### Calculated volume per atom and Debye temperature of crystals that contain arsenic

Using MACE, the volume per atom and Debye temperature of 11 crystals that contain arsenic were calculated with MACE-MPA-0. The results are tabulated below.

| crystal | structure | volume per atom (Å³) | elastic Debye temperature (K) |
|---|---|---|---|
| Ga2In3Sb4As | R3m | 32.373 | 201 |
| GaIn2SbAs2 | P-3m1 | 23.702 | 205 |
| Ba2MgAs2 | Cmc2_1 | 33.295 | 208 |
| AlIn3Sb2As2 | Cmm2 | 31.139 | 210 |
| AlGa3Sb3As | Amm2 | 28.171 | 249 |
| Al7BSb4As4 | Pm | 25.284 | 280 |
| Ga2In3AsP4 | R3m | 24.980 | 294 |
| Al3In2As4P | Imm2 | 24.947 | 301 |
| Al3As2P | I-4m2 | 22.436 | 404 |
| Li4Zn4AsP3 | P-43m | 16.341 | 428 |
| Ti2AsC | R-3m | 13.286 | 527 |

The highest Debye temperature in the table is found for Ti2AsC (527 K), the lowest for Ga2In3Sb4As (201 K). In general, the volume per atom is smaller where the Debye temperature is higher. One exception is given by AlGa3Sb3As and GaIn2SbAs2, with values of Debye temperature of 249 K and 205 K and values of volume per atom of 28.171 Å³ and 23.702 Å³. Here the crystal with the higher Debye temperature, AlGa3Sb3As, has the larger volume per atom. The mean Debye temperature is 229 K for the 5 crystals that contain antimony and 360 K for all others.

Calculations of this kind leave open whether all of these crystals can be made, and some of them exist only on paper.